### Computed Fermi velocity and density of states near the Fermi level for crystals of three elements

The table below collects the Fermi velocity and density of states near the Fermi level for 17 crystals of three elements, computed with WC in Quantum ESPRESSO. Before any of these calculations, the crystal structures had been relaxed with PBE, which is another method. The mean atomic mass column isn't a calculated result, since it simply follows from the formula.

| crystal | mean atomic mass (u) | mean Fermi velocity (×10⁵ m/s) | DOS within 0.2 eV of the Fermi level (states/eV per atom) |
|---|---|---|---|
| VCrP2 (Imm2) | 41 | 2.847 | 0.62 |
| CdHgO2 (P4/mmm) | 86 | 3.594 | 0.18 |
| MnFe2Pt (P3m1) | 90 | 2.648 | 1.26 |
| La2CoNi (R3m) | 99 | 2.124 | 1.20 |
| MnFe2Co (P3m1) | 56 | 2.658 | 1.29 |
| Ti2SiGe (Pmmm) | 49 | 3.603 | 0.61 |
| TiTaSi2 (Pmm2) | 71 | 4.847 | 0.57 |
| TiNbCu2 (Pmm2) | 67 | 3.773 | 0.73 |
| LiMg2Ag (Heusler) | 41 | 10.291 | 0.34 |
| TiMoC (P3m1) | 52 | 2.016 | 0.62 |
| NiPdSi (half-Heusler) | 64 | 6.702 | 0.61 |
| TiTaSi2 (Immm) | 71 | 5.441 | 0.48 |
| VWN2 (P4/mmm) | 66 | 4.185 | 0.72 |
| Ta2SiGe (Pmmm) | 116 | 7.123 | 0.45 |
| NiIrSi (half-Heusler) | 93 | 3.489 | 0.87 |
| MnFeNi2 (Pmmm) | 57 | 1.471 | 1.84 |
| MgCuO2 (P-6m2) | 30 | 2.992 | 0.44 |

Most of the time, the crystal with the higher density of states near the Fermi level is the one with the lower Fermi velocity. Not every pair fits. With 0.61 states/eV per atom, NiPdSi has a higher density of states near the Fermi level than CdHgO2 (0.18 states/eV per atom), and still its Fermi velocity of 6.702 ×10⁵ m/s is higher than that of CdHgO2, 3.594 ×10⁵ m/s. Nothing in the table has a Fermi velocity above that of LiMg2Ag, 10.291 ×10⁵ m/s, or below that of MnFeNi2, 1.471 ×10⁵ m/s.